Films with (110) faces and their surface energy and mean nearest-neighbour distance

We calculated the surface energy and mean nearest-neighbour distance of 9 films with (110) faces with MACE-MPA-0, using MACE, and collected the results in the table.

\begin{tabular}{lrrrr}
\hline
crystal & crystal structure & film & surface energy (J/m²) & mean nearest-neighbour distance (Å) \\
\hline
FeCo(110) & CsCl type & 5.9 Å & 2.4 & 2.43 \\
CoRh(110) & P4/mmm & 5.6 Å & 2.3 & 2.48 \\
AgW4(110) & I4/mmm & 9.1 Å & 2.2 & 2.61 \\
Fe4Ni3(110) & C2/m & 3.9 Å & 2.1 & 2.33 \\
FeNi(110) & P4/mmm & 3.6 Å & 2.1 & 2.42 \\
WSi2(110) & I4/mmm & 9.1 Å & 2.0 & 2.54 \\
BaB6(110) & Pm-3m & 12.0 Å & 1.9 & 1.91 \\
IrO2(110) & rutile & 9.5 Å & 1.3 & 1.98 \\
HfTiO4(110) & I4\_1md & 7.1 Å & 0.9 & 1.92 \\
\hline
\end{tabular}

There is a clear tendency in the table. Crystals whose surface energy is higher usually have a mean nearest-neighbour distance that is larger. One pair that goes against it is FeCo(110) (surface energy 2.4 J/m², mean nearest-neighbour distance 2.43 Å) and AgW4(110) (surface energy 2.2 J/m², mean nearest-neighbour distance 2.61 Å). FeCo(110) has the higher surface energy, yet its mean nearest-neighbour distance is smaller.